This data set holds 10 boron vacancies with their maximum atomic spin moment, gap between filled and empty levels and outward shift of the neighbours, all calculated with r2SCAN using the unnamed plane-wave code.

| crystal | crystal structure | defect | max. spin moment of an atom (μB) | gap between filled and empty levels (eV) | mean outward shift of neighbours (Å) |
|---|---|---|---|---|---|
| InBO3 | R-3c | B vacancy, cell of 39 atoms | 0.9 | 0.73 | -0.04 |
| RbBe2BO3F2 | R32 | B vacancy, cell of 35 atoms | 0.7 | 0.00 | 0.09 |
| BPO4 | I-4 | B vacancy, cell of 47 atoms | 0.5 | 1.04 | 0.13 |
| BN | wurtzite | B vacancy, cell of 47 atoms | 0.4 | 1.06 | 0.14 |
| KZn2BBr2O3 | R32 | B vacancy, cell of 35 atoms | 0.8 | 0.27 | 0.03 |
| Al3BN4 | Cmc2_1 | B vacancy, cell of 31 atoms | 0.4 | 0.10 | 0.30 |
| GaBO3 | R-3c | B vacancy, cell of 39 atoms | 0.8 | 0.30 | 0.04 |
| B4C | R-3m | B vacancy (next to 5 B and 1 C), cell of 59 atoms | 0.1 | 0.41 | 0.08 |
| Mg3BN3 | P4/mmm | B vacancy, cell of 55 atoms | 0.4 | 0.00 | 0.30 |
| NaMgBO3 | C2/c | B vacancy, cell of 35 atoms | 0.9 | 0.77 | -0.05 |

Where the maximum atomic spin moment was larger, the outward shift of the neighbours was mostly smaller. An example that did not follow was the B vacancy in BPO4 against the B vacancy in B4C. The maximum atomic spin moment was 0.5 μB for the B vacancy in BPO4 and 0.1 μB for the B vacancy in B4C, yet the outward shift of the neighbours of the B vacancy in BPO4 (0.13 Å) was larger than that of the B vacancy in B4C (0.08 Å). The mean outward shift of the neighbours was 0.25 Å for the 3 crystals that contain nitrogen and 0.04 Å for the rest.